Crystals of space group P4/nmm that contain tellurium: band gaps

The values in the table are computed ones: the band gaps of 6 crystals of space group P4/nmm that contain tellurium, from optB88-vdW runs in VASP 6.6.1. We did not relax the structures with the same method. They had been relaxed with PBEsol before these calculations. The mean atomic mass is not a calculated property here. It is taken straight from the composition given by the formula.

```
crystal	mean atomic mass (u)	band gap (eV)
LaSbTe	129	0.00
KLiTe	58	2.60
InBiTeO	117	0.00
CsLiTe	89	2.27
NaLiTe	53	2.45
NaBiTeO	94	0.25
```

Most crystals with a larger band gap show a lower mean atomic mass, but this holds as a tendency rather than a rule. An example that breaks the trend is KLiTe, which has a larger band gap than NaLiTe (2.60 eV and 2.45 eV) but a mean atomic mass that is higher (58 u and 53 u).